### How crystals that contain bismuth compare in density, mean nearest-neighbour distance and elastic constant C33

Calculations with PET-OMat-S in UPET 0.3.1 supply the density, mean nearest-neighbour distance and elastic constant C33 of 6 crystals that contain bismuth, which the following table sets side by side.

| crystal | structure | density (g/cm³) | mean nearest-neighbour distance (Å) | C33 (GPa) |
|---|---|---|---|---|
| Cs4NbBiCl12 | R-3m | 3.122 | 2.7753 | 7.26 |
| Na3BiO4 | I-42m | 3.995 | 2.1558 | 52.94 |
| Ga2InBi2P | I-4m2 | 6.289 | 2.6649 | 52.11 |
| LiBeBi | P4/nmm | 6.543 | 2.7078 | 50.64 |
| Sn5Bi | R-3m | 7.002 | 3.1399 | 72.87 |
| LaRuBi2O6 | R3 | 8.141 | 2.1695 | 109.69 |

Crystals with a higher elastic constant C33 mostly have a higher density as well. With an elastic constant C33 of 52.94 GPa, Na3BiO4 outranks LiBeBi at 50.64 GPa. Its density, however, comes out lower: 3.995 g/cm³ for Na3BiO4 against 6.543 g/cm³ for LiBeBi. Between Cs4NbBiCl12, at 7.26 GPa, and LaRuBi2O6, at 109.69 GPa, lie the elastic constants C33 of all the other crystals. Na3BiO4 and Ga2InBi2P have nearly the same elastic constant C33, 52.94 GPa and 52.11 GPa, but clearly different densities, 3.995 g/cm³ and 6.289 g/cm³. These calculations do not show whether all of these crystals can actually be made, and some of them exist only on paper.